For 17 crystals of space group Pm, the volume per atom and density come from calculations with SevenNet-0 in SevenNet. The table collects them. The calculations do not give the mean atomic mass. It is derived from the formula of each crystal.

| crystal | volume per atom (Å³) | density (g/cm³) | mean atomic mass (u) |
|---|---|---|---|
| Fe2CoNiPt3Rh | 13.4 | 14.234 | 114.68 |
| PdPt3Si2Ge2 | 16.1 | 11.521 | 111.64 |
| HfTiSiGe | 16.7 | 8.126 | 81.77 |
| CoNiIr2Si4 | 13.1 | 9.699 | 76.80 |
| Ni5Pd3 | 12.8 | 9.944 | 76.59 |
| Si5Sn2Pb | 26.6 | 4.569 | 73.13 |
| SiGe2Sn | 25.5 | 4.753 | 73.01 |
| NiPd2PtSi4 | 14.5 | 8.284 | 72.37 |
| Al2In2As3N | 21.6 | 5.017 | 65.30 |
| Ga3InP4 | 22.1 | 4.202 | 55.99 |
| WSnO5 | 14.3 | 6.357 | 54.65 |
| TiNiSiGe | 14.6 | 5.879 | 51.82 |
| MgZn3Cd4O8 | 14.5 | 5.697 | 49.88 |
| BeGeAsP | 18.9 | 4.118 | 46.88 |
| MgSnO2 | 15.9 | 4.563 | 43.75 |
| Sc2GaBN4 | 10.5 | 4.471 | 28.31 |
| ZrSi5N8 | 11.8 | 3.467 | 24.55 |

Of all crystals in the table, Si5Sn2Pb has the largest volume per atom and Sc2GaBN4 the smallest. The data give no clear trend between the volume per atom and the density. The mean atomic mass in u, divided by the volume per atom in Å³, gives the density after multiplication by 1.6605. The unit is then g/cm³. Of the crystals in the table, 4 contain tin. They average 20.6 Å³ in volume per atom. The remaining crystals average 15.4 Å³.